The following table reports calculated band gap and formation energy for 7 crystals of space group R3 that contain phosphorus. The calculations were made with PBE, and Quantum ESPRESSO was used throughout. Unlike the other columns, the mean atomic mass requires no calculation, being fixed by the formula.

```
crystal   mean atomic mass (u)  band gap (eV)  formation energy (eV/atom)
KNaP2O6                  22.00            4.5                       -1.87
Li2NbPO6                 23.38            3.2                       -2.25
Al6AsP5                  32.64            1.9                       -0.61
AlGa2P3                  43.23            1.5                       -0.49
Ga6AsP5                  54.01            1.2                       -0.40
Ge3Sn3P8                 58.70            0.2                        0.20
In6AsP5                  76.56            0.3                       -0.23
```

- The formation energy generally decreases as the band gap increases. Where the band gap is larger, the formation energy is for the most part lower.
- An exception is found in KNaP2O6 and Li2NbPO6. The band gap of KNaP2O6 is larger (4.5 eV against 3.2 eV), but its formation energy, at -1.87 eV/atom, is higher than that of Li2NbPO6, at -2.25 eV/atom.
- The values of band gap lie between 0.2 eV, found for Ge3Sn3P8, and 4.5 eV, found for KNaP2O6.
- The series Al6AsP5 1.9 eV, Ga6AsP5 1.2 eV, In6AsP5 0.3 eV differs in one element only, taken successively down a group, and the band gap diminishes with each step.